## Crystals of space group P2_1 that contain oxygen: lattice parameter a and density

This table holds calculated lattice parameter a and density of 8 crystals of space group P2_1 that contain oxygen. Method: r2SCAN, program: GPAW. The atomic mass column is taken from the chemical formula alone.

| crystal | mean atomic mass (u) | a (Å) | density (g/cm³) |
|---|---|---|---|
| SiCO4 | 17 | 4.3481 | 2.724 |
| SiGeO4 | 27 | 4.9290 | 2.978 |
| ZrTiO4 | 34 | 4.9770 | 5.257 |
| YNbO4 | 41 | 5.1982 | 5.687 |
| ZrGeO4 | 38 | 4.9651 | 5.965 |
| ZrHfO4 | 56 | 5.1284 | 7.937 |
| HfMoO4 | 56 | 5.0336 | 8.564 |
| HfWO4 | 71 | 5.0390 | 10.815 |

Of all crystals here, YNbO4 has the largest lattice parameter a and SiCO4 the smallest. A higher mean atomic mass is mostly found in crystals whose lattice parameter a is larger. An exception: YNbO4 has a larger lattice parameter a than HfWO4 (5.1982 Å against 5.0390 Å), while its mean atomic mass is lower (41 u against 71 u).